Calculations with PBE in GPAW give the band gap and surface energy of the 11 films with (11-20) faces shown in the table.

| crystal | crystal structure | film | band gap (eV) | surface energy (J/m²) |
|---|---|---|---|---|
| CaSiGe(11-20) | R3m | 7.8 Å | 0.000 | 0.893 |
| ZrHf3(11-20) | P-6m2 | 9.6 Å | 0.000 | 1.796 |
| Nb3VC2(11-20) | P3m1 | 7.7 Å | 0.000 | 2.939 |
| ScAl2P3(11-20) | P-6m2 | 5.4 Å | 0.000 | 1.042 |
| CaSi2(11-20) | CdI2 type | 5.8 Å | 0.000 | 0.791 |
| TaWN2(11-20) | P-6m2 | 7.3 Å | 0.000 | 2.134 |
| CuPt(11-20) | WC type | 4.1 Å | 0.000 | 1.822 |
| As(11-20) | R-3m | 5.7 Å | 0.000 | 0.536 |
| CdPt2Sn(11-20) | P-6m2 | 8.3 Å | 0.000 | 0.903 |
| ZnHgS2(11-20) | P3m1 | 6.0 Å | 1.807 | 0.215 |
| ZnS(11-20) | P6_3mc | 5.8 Å | 2.622 | 0.432 |

The surface energy and the band gap tend to run in opposite directions: where the surface energy is higher, the band gap is usually smaller. The trend does not hold for every pair. ZnS(11-20) has the higher surface energy (0.432 J/m² against 0.215 J/m²), yet its band gap is larger than that of ZnHgS2(11-20) (2.622 eV against 1.807 eV). Reading down the surface energy column, the highest value is that of Nb3VC2(11-20), 2.939 J/m², and the lowest value is that of ZnHgS2(11-20), 0.215 J/m².